## Minimum direct gaps calculated for crystals that contain copper

The following table gives the minimum direct gaps of 7 crystals that contain copper, as calculated in GPAW 26.7.0 with r2SCAN. The structures used here come from an earlier relaxation with PBE. The mean atomic mass in the table is not a result of the calculations. It follows directly from the formula.

```
crystal               minimum direct gap (eV)  mean atomic mass (u)
Li2TiCu2S4 (I-42m)                       1.72                    35
AlGa3Cu4O8 (P-3m1)                       2.09                    39
ScCuS2 (P3m1)                            1.75                    43
InCu7O4 (C2/m)                           0.78                    52
K2CuAs (Cmcm)                            1.49                    54
CsRbHf2Cu2N4 (I-42m)                     0.98                    76
In2CuAgSe2S2 (P-4)                       0.19                    78
```

At the upper end of the minimum direct gap values is AlGa3Cu4O8, with 2.09 eV. At the lower end is In2CuAgSe2S2, with 0.19 eV. In most cases, a higher mean atomic mass goes together with a smaller minimum direct gap. Comparing AlGa3Cu4O8 with Li2TiCu2S4 shows an exception. The mean atomic mass of AlGa3Cu4O8 is higher (39 u against 35 u), while its minimum direct gap is larger (2.09 eV against 1.72 eV).